Below are minimum direct gap, ionisation energy and electron affinity for 13 films with (010) faces. The values were computed with PBE, using CP2K. Geometry relaxation was done separately, with PBEsol.

\begin{tabular}{lrrrrr}
\hline
crystal & crystal structure & film & minimum direct gap (eV) & ionisation energy (eV) & electron affinity (eV) \\
\hline
Ca2SnO4(010) & Pbam & 4.8 Å & 2.716 & 4.708 & 2.24 \\
LaY3O6(010) & Cm & 5.5 Å & 2.503 & 3.841 & 1.36 \\
AlAuAsBr(010) & Cc & 18.2 Å & 1.695 & 5.273 & 3.58 \\
Al4AsP3(010) & Cm & 5.9 Å & 0.312 & 5.466 & 5.15 \\
MgZnO2(010) & Cm & 6.5 Å & 2.166 & 5.683 & 3.52 \\
ZrGeO4(010) & Cmmm & 6.7 Å & 1.804 & 7.603 & 5.80 \\
Hg2SeS(010) & Cm & 8.5 Å & 0.956 & 5.493 & 4.55 \\
KHS(010) & P2\_1/m & 12.2 Å & 3.133 & 4.864 & 1.73 \\
ZrO2(010) & P2\_1/c & 7.8 Å & 2.196 & 3.673 & 1.48 \\
AlGaInN3(010) & Cm & 6.5 Å & 1.439 & 5.491 & 4.21 \\
ScIn2Cu3O6(010) & C2/m & 9.8 Å & 0.619 & 4.349 & 3.73 \\
ZrHfO4(010) & Pmmn & 3.6 Å & 3.813 & 6.347 & 2.60 \\
Cd2SnO4(010) & Pbam & 14.9 Å & 0.552 & 5.872 & 5.32 \\
\hline
\end{tabular}

Crystals with a larger minimum direct gap mostly have a smaller electron affinity. The tendency does not hold for ZrGeO4(010) and ScIn2Cu3O6(010). Although the minimum direct gap of ZrGeO4(010) (1.804 eV) is larger than that of ScIn2Cu3O6(010) (0.619 eV), its electron affinity (5.80 eV) is larger than that of ScIn2Cu3O6(010) (3.73 eV). Although MgZnO2(010) and ZrO2(010) are nearly equal in minimum direct gap, at 2.166 eV and 2.196 eV, their electron affinity differs clearly, at 3.52 eV and 1.48 eV. The largest minimum direct gap belongs to ZrHfO4(010), at 3.813 eV. The smallest belongs to Al4AsP3(010), at 0.312 eV.